# Calculated electron affinity, ionisation energy and band gap of films with (11-20) faces

The table lists the electron affinity, ionisation energy and band gap of 8 films with (11-20) faces. All values were calculated with WC in PySCF. Before these calculations, all structures were relaxed with PBEsol.

| crystal | crystal structure | film | electron affinity (eV) | ionisation energy (eV) | band gap (eV) |
|---|---|---|---|---|---|
| Pb2TeS(11-20) | R-3m | 8.7 Å | 3.6 | 4.6 | 1.01 |
| AlInAsP(11-20) | P3m1 | 4.1 Å | 3.7 | 5.7 | 1.99 |
| GeSnTeSe(11-20) | R3m | 8.4 Å | 4.1 | 4.6 | 0.59 |
| CdPbTe2(11-20) | R-3m | 8.8 Å | 4.2 | 4.7 | 0.47 |
| Al2SbP(11-20) | R3m | 4.1 Å | 3.9 | 5.7 | 1.83 |
| Ge5Te2Se2S(11-20) | R3m | 6.0 Å | 4.4 | 5.0 | 0.54 |
| AlP(11-20) | wurtzite | 3.9 Å | 3.9 | 6.1 | 2.18 |
| Al2AsP(11-20) | R3m | 5.9 Å | 5.3 | 5.5 | 0.22 |

As a rule, a larger electron affinity goes with a smaller band gap in this table. Not every pair follows the trend. For AlP(11-20), the electron affinity is 3.9 eV and the band gap is 2.18 eV. For Pb2TeS(11-20), they are 3.6 eV and 1.01 eV. So AlP(11-20) has the larger electron affinity but the larger band gap.